The values below were calculated, not measured. They cover outward shift of the neighbours, maximum shift of a host atom and density of states near the Fermi level for 14 point defects in crystals that contain platinum and were obtained with PBEsol in GPAW.

```
crystal	crystal structure	defect	mean outward shift of neighbours (Å)	max. shift of a host atom (Å)	DOS within 0.4 eV of the Fermi level (states/eV per atom)
Al2Pt	antifluorite	Al-on-Pt antisite, cell of 24 atoms	0.087	0.087	0.4
Ba2AuPtAs2	P-6m2	Au-on-Pt antisite, cell of 24 atoms	0.081	0.081	0.3
SrPt2	cubic Laves	Pt vacancy, cell of 23 atoms	0.035	0.076	0.5
Ti2Ga2PtRh	P-6m2	Ga-on-Ti antisite, cell of 36 atoms	0.010	0.124	0.6
PtTeSe	P3m1	Pt-on-Se antisite, cell of 27 atoms	-0.025	0.164	0.3
Al4CuPt	I422	Cu vacancy, cell of 23 atoms	-0.028	0.091	0.4
YPt3	Cu3Au type	Pt vacancy, cell of 31 atoms	-0.028	0.103	0.6
ScTaGa2Pt2	Pmc2_1	Ga-on-Sc antisite, cell of 24 atoms	-0.037	0.409	0.6
NaPt3B	P6/mmm	B vacancy, cell of 29 atoms	-0.047	0.108	0.4
Al6Cu3Pt	P3m1	Cu vacancy (site 2 of 3), cell of 29 atoms	-0.047	0.115	0.3
GaInPt	half-Heusler	Pt vacancy, cell of 23 atoms	-0.093	0.293	0.4
Pt2Ge	P-62m	Ge vacancy (site 1 of 2), cell of 26 atoms	-0.095	0.566	0.4
SrPtGe3	I4mm	Pt vacancy, cell of 24 atoms	-0.110	0.141	0.3
PtGe2	Pnnm	Pt vacancy, cell of 23 atoms	-0.140	0.202	0.4
```

In most pairs of crystals, the one with the larger outward shift of the neighbours had the smaller maximum shift of a host atom. Against this tendency, the Pt-on-Se antisite in PtTeSe had a larger outward shift of the neighbours than the B vacancy in NaPt3B (-0.025 Å and -0.047 Å) but a larger maximum shift of a host atom (0.164 Å and 0.108 Å). Of the crystals listed, the Al-on-Pt antisite in Al2Pt had the largest outward shift of the neighbours, 0.087 Å, and the Pt vacancy in PtGe2 the smallest outward shift of the neighbours, -0.140 Å.